The electron mean free path at 300 K and phonon-limited resistivity at 300 K of 11 crystals that contain germanium were computed with r2SCAN. The unnamed code was used for all runs, and the table shows the results.

| crystal | structure | electron mean free path at 300 K (nm) | resistivity from phonons at 300 K (μΩ cm) |
|---|---|---|---|
| Ni2Pd2SiGe | P4mm | 26.5 | 10.83 |
| SrCu2Ge2 | I4/mmm | 12.0 | 11.12 |
| ZrTiSi3Ge | C2 | 9.7 | 14.61 |
| VWSi2Ge2 | Amm2 | 10.8 | 16.56 |
| NiPtSiGe | Pmn2_1 | 8.6 | 19.03 |
| ZrCuGe2 | P4/nmm | 6.6 | 23.93 |
| HfGe | Cmcm | 8.4 | 27.23 |
| NbGe | P2_13 | 6.1 | 29.05 |
| ZrTiGe | P-62m | 6.6 | 39.19 |
| NbNiGe | P6_3mc | 5.2 | 45.72 |
| ScRuGe | P-62m | 3.9 | 77.41 |

In general, a higher phonon-limited resistivity at 300 K goes with a shorter electron mean free path at 300 K. VWSi2Ge2 and ZrTiSi3Ge go against this. VWSi2Ge2 has a higher phonon-limited resistivity at 300 K (16.56 μΩ cm against 14.61 μΩ cm), yet its electron mean free path at 300 K is longer (10.8 nm against 9.7 nm).